Calculated band gaps of crystals that contain germanium

We compute the band gaps of 8 crystals that contain germanium with Hartree-Fock, using VASP, and collect the results in the table below. Before computing these values, we optimize the structures with r2SCAN. We obtain the mean atomic mass from the chemical formula, not from the calculations.

```
crystal,band gap (eV),mean atomic mass (u)
CdCu2GeSe4 (I-42m),7.53,79
ZnCu2GeSe4 (I-42m),7.48,73
ZnCdCu4Ge2Se8 (Amm2),7.39,76
CdGeAs2 (I-42d),6.32,84
Cd2GeSnAs4 (I-4),6.05,89
In4GeSb2Se (I-42m),5.43,107
In8Ge2Sb4SeS (Amm2),5.36,104
Ge3Te2Se (P-3m1),4.10,92
```

The largest band gap belongs to CdCu2GeSe4 (7.53 eV) and the smallest band gap to Ge3Te2Se (4.10 eV). The mean atomic mass and the band gap run in opposite directions: where the mean atomic mass is higher, the band gap is usually smaller. In4GeSb2Se and Ge3Te2Se illustrate a departure: the mean atomic mass is 107 u for In4GeSb2Se and 92 u for Ge3Te2Se, but the band gap of In4GeSb2Se (5.43 eV) is larger than that of Ge3Te2Se (4.10 eV).